For 9 crystals of space group R-3m, the maximum zone-centre phonon frequency without LO shift, volume per atom and minimum optical phonon frequency were calculated with MACE-MPA-0 using MACE, and the results are collected in the table below.

| crystal | max. phonon at Γ, no LO shift (cm⁻¹) | volume per atom (Å³) | min. optical phonon at Γ (cm⁻¹) |
|---|---|---|---|
| K2LiLuCl6 | 343.4 | 27.842 | −51 |
| Mg2AsBr | 261.3 | 23.416 | −41 |
| Nb3Sb2 | 192.8 | 20.885 | 47 |
| Li4ZnP2 | 397.2 | 18.101 | 58 |
| Zn4SnS5 | 272.6 | 18.003 | −61 |
| Zr2V3Mn | 199.9 | 16.012 | 124 |
| GaIn3Cd2O8 | 590.2 | 13.789 | 83 |
| NiRu | 173.6 | 12.592 | 107 |
| ZrGeO4 | 556.9 | 10.407 | −133 |

The minimum optical phonon frequency does not appear to follow the volume per atom in any consistent way here. The volume per atom ranges from 10.407 Å³ for ZrGeO4 to 27.842 Å³ for K2LiLuCl6. Although the volume per atom of Li4ZnP2 (18.101 Å³) is close to that of Zn4SnS5 (18.003 Å³), their minimum optical phonon frequency differs markedly: 58 cm⁻¹ against −61 cm⁻¹. Phonon frequencies are tabulated with imaginary frequencies shown as negative values. A structure with at least one of these is not stable in this form.